**Calculated ionisation energy and mean nearest-neighbour distance for films that contain indium**

The table lists the ionisation energy and mean nearest-neighbour distance of 15 films that contain indium, all calculated with LDA in GPAW.

\begin{tabular}{lrrrr}
\hline
crystal & crystal structure & film & ionisation energy (eV) & mean nearest-neighbour distance (Å) \\
\hline
InAlN2(110) & I-42d & 4.9 Å & 5.301 & 1.87 \\
GaInSb2(11-20) & P3m1 & 6.6 Å & 5.105 & 2.65 \\
GaInSbAs(11-20) & R3m & 6.4 Å & 4.992 & 2.55 \\
Al2InSb3(11-20) & P3m1 & 6.6 Å & 5.016 & 2.66 \\
Al2In2As3P(010) & Cm & 8.2 Å & 5.436 & 2.43 \\
AlInAsP(11-20) & R3m & 6.1 Å & 5.478 & 2.41 \\
Ga2InAs3(100) & Imm2 & 8.1 Å & 5.125 & 2.45 \\
AlIn2SbAs2(100) & Imm2 & 8.5 Å & 5.040 & 2.55 \\
AlIn2Sb3(11-20) & P3m1 & 6.7 Å & 4.904 & 2.71 \\
AlIn3As4(010) & Cm & 6.3 Å & 5.215 & 2.52 \\
InTlTe2(101) & I4/mcm & 8.1 Å & 4.908 & 2.86 \\
AlGa2In2As5(010) & Cm & 4.1 Å & 5.431 & 2.43 \\
In3As2P(100) & C2 & 12.6 Å & 5.114 & 2.54 \\
In2S3(0001) & R-3c & 8.7 Å & 6.974 & 2.55 \\
AlGaInAs3(11-20) & P3m1 & 4.1 Å & 5.529 & 2.42 \\
\hline
\end{tabular}

Of all entries, In2S3(0001) shows the highest ionisation energy (6.974 eV), while AlIn2Sb3(11-20) shows the lowest ionisation energy (4.904 eV). Crystals with a larger mean nearest-neighbour distance mostly have a lower ionisation energy. Compare In2S3(0001) and InAlN2(110). The mean nearest-neighbour distance of In2S3(0001) is larger, 2.55 Å against 1.87 Å, but its ionisation energy is higher: 6.974 eV against 5.301 eV. Compare In3As2P(100) and In2S3(0001). Their mean nearest-neighbour distance nearly matches (2.54 Å, 2.55 Å), while the ionisation energy clearly differs (5.114 eV, 6.974 eV).